**Table of elastic constant C33 and Poisson's ratio for crystals that contain silicon**

Using UPET with PET-OMAD-S, the elastic constant C33 and Poisson's ratio were computed for 12 crystals that contain silicon. The table below summarises the results. The column of mean atomic mass followed from the formula alone and was not part of the calculated results.

```
crystal,mean atomic mass (u),C33 (GPa),Poisson's ratio
Hf3Si3N8 (R3),52.3,377.59,0.2997
CaIrSi3 (I4mm),63.3,190.84,0.3515
Nb2SiC (P4/mmm),56.5,424.57,0.3099
Si3GeC2 (I-4m2),30.2,248.11,0.2807
Ti3Ta3Si2B (P-62m),83.7,245.42,0.2663
MoSiC2 (P6_3mc),37.0,436.29,0.3401
Si2Ge3SnN8 (R-3m),36.1,517.14,0.2067
SrAl2Si2 (P-3m1),39.6,88.86,0.2461
WSi2 (P6_222),80.0,372.34,0.2390
Hf3Ti2Si3 (P6_3/mcm),89.4,258.37,0.2572
HfSiC2 (P-4m2),57.6,299.14,0.3558
Si3Ge (P3m1),39.2,180.14,0.2561
```

The Poisson's ratio and the mean atomic mass did not appear to be related in any clear way for these crystals. For Hf3Ti2Si3 and Si3Ge, the Poisson's ratio was close (0.2572 and 0.2561), whereas the mean atomic mass was not: 89.4 u for Hf3Ti2Si3 and 39.2 u for Si3Ge. Splitting the table gave a mean Poisson's ratio of 0.3216 for the 4 crystals that contain carbon and of 0.2653 for the others. The highest Poisson's ratio in the table was that of HfSiC2 (0.3558), and the lowest was that of Si2Ge3SnN8 (0.2067).